### Computed distance to the site's neighbours and substitution energy for point defects in crystals that contain tellurium

The table lists 10 point defects in crystals that contain tellurium with their distance to the site's neighbours and substitution energy. All values were calculated with r2SCAN+D3(BJ) in the unnamed code.

```
crystal     crystal structure                      defect  mean distance to neighbours (Å)  substitution energy (eV)
Mo2Te3Se                 P3m1  As-doped, cell of 24 atoms                            2.529                     1.184
Sb2Te3                   R-3m  Se-doped, cell of 35 atoms                            3.428                     1.231
In3Te4                   R-3m  Bi-doped, cell of 28 atoms                            3.106                     0.691
ZrMo3Te8                   Pm  Br-doped, cell of 24 atoms                            2.810                    −0.587
MoTeSe                  P-6m2  Bi-doped, cell of 24 atoms                            2.863                     1.392
As2Te3                   C2/m  Al-doped, cell of 30 atoms                            2.701                    −0.790
HfTe2               CdI2 type  Ta-doped, cell of 27 atoms                            2.820                     2.093
Ga4Te3Se                P-3m1  Bi-doped, cell of 48 atoms                            2.672                     1.526
Zr3PtTe4S4                 Pm  Cl-doped, cell of 24 atoms                            2.894                    −0.404
Hf2TeSeS2                P3m1  Lu-doped, cell of 24 atoms                            2.697                    −0.288
```

In this table, the substitution energy and the distance to the site's neighbours show no clear relation. The 4 crystals that contain selenium have a mean distance to the site's neighbours of 2.690 Å. The others have a mean of 2.960 Å. Se-doped Sb2Te3 has the largest distance to the site's neighbours in the table, 3.428 Å. As-doped Mo2Te3Se has the smallest, 2.529 Å. The defects are neutral. Their energies are for atoms exchanged with the pure elements.